Calculations with AM05, carried out in GPAW 26.7.0, provide the volume per atom and density of the 9 crystals of two elements listed in the table below. The column for the mean atomic mass is derived from the formula of each crystal rather than from the calculations.

\begin{tabular}{lrrrr}
\hline
crystal & structure & mean atomic mass (u) & volume per atom (Å³) & density (g/cm³) \\
\hline
TaRu & CsCl type & 141 & 15.4 & 15.22 \\
PtSe2 & CdI2 type & 118 & 20.4 & 9.57 \\
RuB2 & Pmmn & 41 & 8.8 & 7.73 \\
CuO & CsCl type & 40 & 8.7 & 7.56 \\
SnO2 & rutile & 50 & 12.1 & 6.88 \\
MoSe2 & P6\_3/mmc & 85 & 22.5 & 6.24 \\
GaN & wurtzite & 42 & 11.8 & 5.89 \\
ZrC & zinc blende & 52 & 15.9 & 5.37 \\
ZnS & wurtzite & 49 & 19.4 & 4.17 \\
\hline
\end{tabular}

A tendency can be observed for the mean atomic mass to be higher in crystals whose volume per atom is larger, though not without exceptions. MoSe2 departs from this tendency: its volume per atom is larger than that of TaRu (22.5 Å³ against 15.4 Å³), yet its mean atomic mass is lower (85 u against 141 u).